# Table of surface energy and mean nearest-neighbour distance for films that contain titanium

The table lists surface energy and mean nearest-neighbour distance for 16 films that contain titanium, all calculated at the PET-MAD-S 1.6 level with UPET 0.3.1.

| crystal | crystal structure | film | surface energy (J/m²) | mean nearest-neighbour distance (Å) |
|---|---|---|---|---|
| TiWO5(100) | Pmn2_1 | 5.7 Å | 0.7 | 1.77 |
| LaTiSi2(100) | Pmn2_1 | 5.6 Å | 1.1 | 2.59 |
| TiSi(010) | Cmmm | 8.1 Å | 1.3 | 2.62 |
| TiTaSi2Ge2(100) | C2 | 4.3 Å | 1.5 | 2.51 |
| TiVS2(010) | Pmc2_1 | 11.6 Å | 1.7 | 2.34 |
| TiSiGe(010) | Fdd2 | 8.6 Å | 1.7 | 2.53 |
| TiNbC2(110) | P4/mmm | 6.6 Å | 1.7 | 2.15 |
| TiP(11-20) | P6_3/mmc | 8.6 Å | 1.8 | 2.39 |
| TiAl(110) | P4/mmm | 12.0 Å | 1.9 | 2.79 |
| TiSi2(001) | Fddd | 10.6 Å | 1.9 | 2.50 |
| ZrTiSi2(010) | P2_1/m | 5.5 Å | 2.0 | 2.49 |
| TiTa3(010) | Cmmm | 7.0 Å | 2.5 | 2.77 |
| Ti2Mo3(100) | C2/m | 12.7 Å | 2.6 | 2.61 |
| Ti2N(11-20) | R-3m | 7.5 Å | 3.0 | 2.00 |
| Ti3CN2(10-10) | P-3m1 | 5.2 Å | 3.4 | 1.94 |
| TiTa2C3(001) | Immm | 4.7 Å | 4.2 | 2.16 |

Plotted against each other, surface energy and mean nearest-neighbour distance show no clear pattern for these crystals. At 2.79 Å, the mean nearest-neighbour distance of TiAl(110) is the largest in the set, while TiWO5(100) sits at the bottom with 1.77 Å.